## A look at minimum direct gaps across crystals that contain oxygen

We calculated minimum direct gaps for 7 crystals that contain oxygen with PBE, using Quantum ESPRESSO, and put the results in the table below. All structures had already been relaxed with PBEsol before these calculations. The mean atomic mass follows directly from the chemical formula, so no calculation was needed for it.

```json
[
  {"crystal": "YAl3O6", "structure": "R3", "minimum direct gap (eV)": 5.122, "mean atomic mass (u)": 26.6},
  {"crystal": "MgZn2O3", "structure": "P6_3mc", "minimum direct gap (eV)": 1.484, "mean atomic mass (u)": 33.8},
  {"crystal": "TiSnO3", "structure": "R-3", "minimum direct gap (eV)": 1.506, "mean atomic mass (u)": 42.9},
  {"crystal": "KCu3O2", "structure": "R-3m", "minimum direct gap (eV)": 1.558, "mean atomic mass (u)": 43.6},
  {"crystal": "GaBiO3", "structure": "Imma", "minimum direct gap (eV)": 1.876, "mean atomic mass (u)": 65.3},
  {"crystal": "HfTiPb2O6", "structure": "Amm2", "minimum direct gap (eV)": 2.353, "mean atomic mass (u)": 73.7},
  {"crystal": "TaPb2BiO6", "structure": "Amm2", "minimum direct gap (eV)": 1.882, "mean atomic mass (u)": 90.0}
]
```

Sorting by mean atomic mass doesn't put minimum direct gap in any recognisable order here. The largest minimum direct gap in the table belongs to YAl3O6, at 5.122 eV, and the smallest to MgZn2O3, at 1.484 eV.